Computed maximum atomic spin moment and degree of spin polarisation near the Fermi level of selected crystals that contain iron

Below are the maximum atomic spin moment and degree of spin polarisation near the Fermi level of 9 crystals that contain iron. The values are results of WC calculations carried out with FLEUR MaX-R8.1. The geometries were taken from earlier relaxations with PBEsol. Unlike the other columns, the mean atomic mass is not calculated but taken from the formula.

| crystal | structure | mean atomic mass (u) | max. spin moment of an atom (μB) | degree of spin polarisation (%) |
|---|---|---|---|---|
| FeSi | zinc blende | 42 | 1.06 | 68.11 |
| FeMoB2 | Pmc2_1 | 43 | 1.36 | 38.79 |
| In2Fe4Co | R-3m | 73 | 2.39 | 16.94 |
| FeCoPd | I4mm | 74 | 2.75 | 60.22 |
| NbFeCo3Cu3 | P-4m2 | 65 | 2.83 | 62.27 |
| FePd | P4/mmm | 81 | 2.93 | 56.12 |
| Fe3Pt5 | Pm | 143 | 2.95 | 26.35 |
| Fe2CoNi2Pt3 | Cmmm | 109 | 2.99 | 38.25 |
| TiFeO3 | R-3 | 30 | 3.51 | 100.00 |

There is a tendency for the degree of spin polarisation near the Fermi level to be lower in crystals whose mean atomic mass is higher. The trend is broken by FeCoPd and FeMoB2. With 74 u, FeCoPd has a higher mean atomic mass than FeMoB2 with 43 u, but the degree of spin polarisation near the Fermi level of FeCoPd (60.22 %) is higher than that of FeMoB2 (38.79 %).

FePd and In2Fe4Co form another exception. Although FePd has a higher mean atomic mass than In2Fe4Co (81 u and 73 u), the degree of spin polarisation near the Fermi level of FePd (56.12 %) is higher than that of In2Fe4Co (16.94 %). In2Fe4Co and FeCoPd differ little in mean atomic mass (73 u against 74 u) but clearly in degree of spin polarisation near the Fermi level (16.94 % against 60.22 %). With 100.00 %, TiFeO3 has the highest degree of spin polarisation near the Fermi level in the table, while In2Fe4Co has the lowest, 16.94 %.